Here I collect 9 crystals of space group Pnnm together with their band gap, mean nearest-neighbour distance, bulk modulus and transverse speed of sound. All values come from my own PBEsol calculations in GPAW.

| crystal | band gap (eV) | mean nearest-neighbour distance (Å) | bulk modulus (GPa) | transverse speed of sound (km/s) |
|---|---|---|---|---|
| OsP2 | 0.779 | 2.277 | 228.4 | 4.1 |
| RuP2 | 0.437 | 2.273 | 207.4 | 4.8 |
| FeP2 | 0.380 | 2.221 | 200.3 | 5.6 |
| OsAs2 | 0.664 | 2.439 | 185.3 | 3.4 |
| OsSe2 | 0.375 | 2.444 | 162.2 | 3.1 |
| RuSe2 | 0.608 | 2.439 | 149.5 | 3.3 |
| PtGe2 | 0.000 | 2.500 | 132.6 | 2.3 |
| InTe | 0.000 | 2.907 | 50.6 | 1.9 |
| LiAuS2 | 0.900 | 2.453 | 43.4 | 1.3 |

At one end of the range in transverse speed of sound stands FeP2 with 5.6 km/s, at the other LiAuS2 with 1.3 km/s. On the whole, crystals with a larger mean nearest-neighbour distance have a lower transverse speed of sound, though the rule is not strict.

I would point to PtGe2 and LiAuS2 as a case that goes against this. Although PtGe2 has the larger mean nearest-neighbour distance (2.500 Å, compared with 2.453 Å), its transverse speed of sound (2.3 km/s) is higher than that of LiAuS2 (1.3 km/s). The mean transverse speed of sound is 4.8 km/s for the 3 crystals that contain phosphorus and 2.5 km/s for all others.